# Table of bulk modulus and Debye temperature for crystals that contain zirconium

The table lists the bulk modulus and Debye temperature of 17 crystals that contain zirconium, calculated with MACE-MPA-0 in MACE.

| crystal | structure | bulk modulus (GPa) | elastic Debye temperature (K) |
|---|---|---|---|
| ZrHfTi4N6 | Cm | 243.89 | 644.79 |
| ZrHfTi2N4 | Cmme | 257.75 | 603.02 |
| ZrHfTiN3 | C2/m | 257.46 | 570.77 |
| ZrHfSiSnO8 | Pmmm | 208.09 | 555.88 |
| ZrHfNb2Si8 | Imm2 | 158.25 | 528.02 |
| Zr3Hf2O10 | I4/mmm | 237.10 | 507.26 |
| ZrHfCo3NiSi4 | P2 | 181.42 | 493.76 |
| ZrMnO3 | R3c | 162.12 | 484.94 |
| ZrRuN2 | P4/mmm | 277.56 | 441.98 |
| ZrAlCu2 | Heusler | 134.53 | 398.25 |
| ZrZnF6 | Fm-3m | 78.05 | 387.19 |
| ZrRu | CsCl type | 190.86 | 365.75 |
| Sr2ZrHfP4 | P-1 | 78.63 | 358.85 |
| ZrHf3O8 | C222 | 162.11 | 334.82 |
| ZrHgB2O6 | R-3 | 111.23 | 321.26 |
| Zr2Ti2SeS7 | Cm | 44.19 | 311.54 |
| ZrSnPb2Se6 | Cm | 14.18 | 111.13 |

Bulk modulus ranges from 14.18 GPa for ZrSnPb2Se6 to 277.56 GPa for ZrRuN2. Where the Debye temperature is higher, the bulk modulus is mostly higher too. ZrHfSiSnO8 and ZrRuN2 do not fit. The Debye temperature is higher for ZrHfSiSnO8 (555.88 K against 441.98 K), while the bulk modulus of ZrHfSiSnO8 is lower (208.09 GPa against 277.56 GPa). For the 4 crystals that contain nitrogen, the mean bulk modulus is 259.16 GPa, against 135.44 GPa for the others.